# Calculated shear modulus and transverse speed of sound for crystals of space group P4/mmm that contain fluorine

Here are 11 crystals of space group P4/mmm that contain fluorine together with their shear modulus and transverse speed of sound. These values are calculated, not measured: the method is PBEsol, and the program is VASP.

```json
[
  {"crystal": "Cs2CuSbF6", "shear modulus (GPa)": 13.38, "transverse speed of sound (km/s)": 1.66},
  {"crystal": "CdPbF4", "shear modulus (GPa)": 24.87, "transverse speed of sound (km/s)": 1.84},
  {"crystal": "CsKF2", "shear modulus (GPa)": 13.13, "transverse speed of sound (km/s)": 1.87},
  {"crystal": "CsNaF2", "shear modulus (GPa)": 13.93, "transverse speed of sound (km/s)": 1.93},
  {"crystal": "BaPbF4", "shear modulus (GPa)": 24.67, "transverse speed of sound (km/s)": 1.96},
  {"crystal": "CsLiF2", "shear modulus (GPa)": 13.94, "transverse speed of sound (km/s)": 1.99},
  {"crystal": "CaHgF4", "shear modulus (GPa)": 27.29, "transverse speed of sound (km/s)": 2.08},
  {"crystal": "CaCdF4", "shear modulus (GPa)": 35.90, "transverse speed of sound (km/s)": 2.74},
  {"crystal": "SrCaF4", "shear modulus (GPa)": 36.99, "transverse speed of sound (km/s)": 3.10},
  {"crystal": "Na2HF", "shear modulus (GPa)": 25.52, "transverse speed of sound (km/s)": 3.47},
  {"crystal": "ScH2F", "shear modulus (GPa)": 26.62, "transverse speed of sound (km/s)": 3.82}
]
```

Comparing the columns, crystals with a higher shear modulus mostly have a higher transverse speed of sound as well. An exception appears with CdPbF4 and CsNaF2. Although CdPbF4 has the higher shear modulus (24.87 GPa against 13.93 GPa), its transverse speed of sound of 1.84 km/s is lower than the 1.93 km/s of CsNaF2.

A further exception is found with CaHgF4 and Na2HF. Of the two, CaHgF4 has the higher shear modulus, 27.29 GPa compared with 25.52 GPa for Na2HF, but its transverse speed of sound is lower, at 2.08 km/s against 3.47 km/s. Now follow one element down its group in the periodic table: CsLiF2 13.94 GPa, CsNaF2 13.93 GPa, CsKF2 13.13 GPa. The shear modulus falls at each step. Splitting the table helps here. The 4 crystals that contain caesium average 13.60 GPa in shear modulus, while the rest average 28.84 GPa. The highest shear modulus in the table belongs to SrCaF4 (36.99 GPa). The lowest belongs to CsKF2 (13.13 GPa).